Listed here are 6 crystals that contain germanium together with their volume per atom and maximum zone-centre phonon frequency without LO shift. All values were obtained from r2SCAN calculations carried out in VASP.

```json
[
  {"crystal": "SiGe3", "structure": "P-6m2", "volume per atom (Å³)": 22.005, "max. phonon at Γ, no LO shift (cm⁻¹)": 407.25},
  {"crystal": "Co3IrSi3Ge", "structure": "R3", "volume per atom (Å³)": 11.652, "max. phonon at Γ, no LO shift (cm⁻¹)": 409.85},
  {"crystal": "Si5Ge3", "structure": "Cmm2", "volume per atom (Å³)": 21.003, "max. phonon at Γ, no LO shift (cm⁻¹)": 491.33},
  {"crystal": "CsGeI2Br", "structure": "Pmmm", "volume per atom (Å³)": 39.395, "max. phonon at Γ, no LO shift (cm⁻¹)": 135.77},
  {"crystal": "CaAlGe", "structure": "P-6m2", "volume per atom (Å³)": 22.893, "max. phonon at Γ, no LO shift (cm⁻¹)": 380.61},
  {"crystal": "CsGeCl3", "structure": "cubic perovskite", "volume per atom (Å³)": 29.211, "max. phonon at Γ, no LO shift (cm⁻¹)": 119.77}
]
```

- Across the table, the volume per atom is usually smaller where the maximum zone-centre phonon frequency without LO shift is higher.
- Against this tendency, the volume per atom of Si5Ge3 is larger than that of Co3IrSi3Ge, 21.003 Å³ as opposed to 11.652 Å³, even though Si5Ge3 has the higher maximum zone-centre phonon frequency without LO shift of the two (491.33 cm⁻¹ as opposed to 409.85 cm⁻¹).
- The 3 crystals that contain silicon have a mean volume per atom of 18.220 Å³, compared with 30.500 Å³ for the rest.